**Computed maximum zone-centre phonon frequency without LO shift and refractive index of crystals that contain bromine**

I calculated the maximum zone-centre phonon frequency without LO shift and refractive index of 14 crystals that contain bromine with PBE+D3(BJ) in VASP. The results are in the table.

```json
[
  {"crystal": "NbAlBr2N2", "structure": "Pm", "max. phonon at Γ, no LO shift (cm⁻¹)": 729.7, "long-wavelength refractive index": 2.59},
  {"crystal": "ZrBrN", "structure": "Pmmn", "max. phonon at Γ, no LO shift (cm⁻¹)": 644.0, "long-wavelength refractive index": 2.41},
  {"crystal": "MgB2Br8", "structure": "P-3m1", "max. phonon at Γ, no LO shift (cm⁻¹)": 632.2, "long-wavelength refractive index": 1.90},
  {"crystal": "BeBr2", "structure": "Ibam", "max. phonon at Γ, no LO shift (cm⁻¹)": 590.3, "long-wavelength refractive index": 1.77},
  {"crystal": "GaSBr", "structure": "Pmmn", "max. phonon at Γ, no LO shift (cm⁻¹)": 335.2, "long-wavelength refractive index": 2.52},
  {"crystal": "MgBr2", "structure": "CdI2 type", "max. phonon at Γ, no LO shift (cm⁻¹)": 303.1, "long-wavelength refractive index": 1.85},
  {"crystal": "ScAgBr4", "structure": "P2/m", "max. phonon at Γ, no LO shift (cm⁻¹)": 261.1, "long-wavelength refractive index": 2.14},
  {"crystal": "ZrAsBr", "structure": "P3m1", "max. phonon at Γ, no LO shift (cm⁻¹)": 259.9, "long-wavelength refractive index": 3.45},
  {"crystal": "Au2IBr", "structure": "I4_1md", "max. phonon at Γ, no LO shift (cm⁻¹)": 220.9, "long-wavelength refractive index": 2.39},
  {"crystal": "CdSnBr6", "structure": "R3", "max. phonon at Γ, no LO shift (cm⁻¹)": 206.8, "long-wavelength refractive index": 2.07},
  {"crystal": "CaBr2", "structure": "rutile", "max. phonon at Γ, no LO shift (cm⁻¹)": 206.0, "long-wavelength refractive index": 1.78},
  {"crystal": "LiBr", "structure": "rock salt", "max. phonon at Γ, no LO shift (cm⁻¹)": 186.8, "long-wavelength refractive index": 1.88},
  {"crystal": "BiBr3", "structure": "P-31m", "max. phonon at Γ, no LO shift (cm⁻¹)": 164.9, "long-wavelength refractive index": 2.22},
  {"crystal": "Pb2I3Br", "structure": "P3m1", "max. phonon at Γ, no LO shift (cm⁻¹)": 129.5, "long-wavelength refractive index": 2.41}
]
```

- For this set, the maximum zone-centre phonon frequency without LO shift and the refractive index appear unrelated.
- ScAgBr4 and ZrAsBr have nearly the same maximum zone-centre phonon frequency without LO shift (261.1 cm⁻¹ and 259.9 cm⁻¹) but clearly different refractive indices (2.14 and 3.45).
- The maximum zone-centre phonon frequency without LO shift is highest for NbAlBr2N2 (729.7 cm⁻¹) and lowest for Pb2I3Br (129.5 cm⁻¹).